Below, the band gap, lattice parameter a and maximum zone-centre phonon frequency without LO shift are listed for 12 crystals of space group R-3m that contain oxygen. These values were obtained from calculations with LDA in SIESTA 5.4.2.

<table>
<tr><th>crystal</th><th>band gap (eV)</th><th>a (Å)</th><th>max. phonon at Γ, no LO shift (cm⁻¹)</th></tr>
<tr><td>CoNiO2</td><td>0.00</td><td>2.746</td><td>740.48</td></tr>
<tr><td>CoPdO2</td><td>0.00</td><td>2.780</td><td>708.23</td></tr>
<tr><td>CuPdO2</td><td>0.00</td><td>2.873</td><td>638.58</td></tr>
<tr><td>GaCuO2</td><td>1.13</td><td>2.939</td><td>741.76</td></tr>
<tr><td>Mg2ZnCdO4</td><td>2.01</td><td>3.042</td><td>632.86</td></tr>
<tr><td>KScO2</td><td>3.54</td><td>3.168</td><td>540.01</td></tr>
<tr><td>InAgO2</td><td>0.32</td><td>3.257</td><td>625.59</td></tr>
<tr><td>InAuO2</td><td>0.00</td><td>3.277</td><td>645.09</td></tr>
<tr><td>KInO2</td><td>0.56</td><td>3.319</td><td>523.66</td></tr>
<tr><td>AgAuO2</td><td>0.00</td><td>3.389</td><td>542.89</td></tr>
<tr><td>YAgO2</td><td>2.61</td><td>3.456</td><td>627.96</td></tr>
<tr><td>ZrNbO4</td><td>0.00</td><td>3.535</td><td>589.65</td></tr>
</table>

The maximum zone-centre phonon frequency without LO shift ranges from 523.66 cm⁻¹ for KInO2 to 741.76 cm⁻¹ for GaCuO2. A tendency can be seen for the maximum zone-centre phonon frequency without LO shift to be lower where the lattice parameter a is larger. An exception is seen with YAgO2 and KScO2: YAgO2 has the larger lattice parameter a (3.456 Å against 3.168 Å), yet its maximum zone-centre phonon frequency without LO shift (627.96 cm⁻¹) is higher than that of KScO2 (540.01 cm⁻¹). A further exception is found for ZrNbO4 and KInO2: ZrNbO4 has the larger lattice parameter a (3.535 Å against 3.319 Å), yet its maximum zone-centre phonon frequency without LO shift is higher than that of KInO2 (589.65 cm⁻¹ against 523.66 cm⁻¹).